For 15 films that contain selenium, the surface energy, ionisation energy and minimum direct gap were computed at the PBEsol level with the unnamed code. The values are given in the table.

| crystal | crystal structure | film | surface energy (J/m²) | ionisation energy (eV) | minimum direct gap (eV) |
|---|---|---|---|---|---|
| MgZn4SeS4(11-20) | R3m | 3.9 Å | 0.402 | 5.960 | 2.667 |
| Zn2SeS(010) | Cm | 3.9 Å | 0.372 | 5.925 | 2.634 |
| Zn2Cd2SeS3(11-20) | R3m | 6.0 Å | 0.446 | 5.833 | 1.868 |
| Cd4Se3S(010) | Cm | 10.6 Å | 0.318 | 5.822 | 1.460 |
| Mg2ZnCdSe4(100) | I-42m | 5.9 Å | 1.014 | 5.757 | 0.832 |
| BeCdHgSe3(11-20) | P3m1 | 8.1 Å | 0.167 | 5.687 | 1.358 |
| ZnCdSeS(11-20) | R3m | 12.0 Å | 0.271 | 5.667 | 1.433 |
| ZnHgSeS(11-20) | R3m | 16.3 Å | 0.309 | 5.608 | 0.763 |
| ZnGaAgSe3(010) | Cm | 6.0 Å | 0.354 | 5.581 | 1.464 |
| CdHgTeSe(11-20) | R3m | 4.5 Å | 0.180 | 5.340 | 1.477 |
| GaCdSbSe(11-20) | R3m | 6.5 Å | 0.442 | 5.110 | 1.041 |
| MgSe(110) | rock salt | 7.8 Å | 0.758 | 5.102 | 1.273 |
| ZnHg4Te4Se(11-20) | R3m | 9.0 Å | 0.170 | 5.029 | 0.738 |
| GeSnSeS(11-20) | R3m | 8.0 Å | 0.269 | 4.726 | 0.825 |
| Ba2HfSe4(100) | I4/mmm | 10.2 Å | 0.380 | 4.569 | 1.301 |

The calculations placed MgZn4SeS4(11-20) at the top of the range in ionisation energy, with 5.960 eV, and Ba2HfSe4(100) at the bottom, with 4.569 eV. The ionisation energy tended to rise with the minimum direct gap.

One deviation concerned CdHgTeSe(11-20) and Mg2ZnCdSe4(100). Although CdHgTeSe(11-20) had the larger minimum direct gap, with 1.477 eV against 0.832 eV, its ionisation energy (5.340 eV) was lower than that of Mg2ZnCdSe4(100) (5.757 eV). A mean ionisation energy of 5.670 eV was found for the 8 crystals that contain zinc, and one of 5.194 eV for the rest.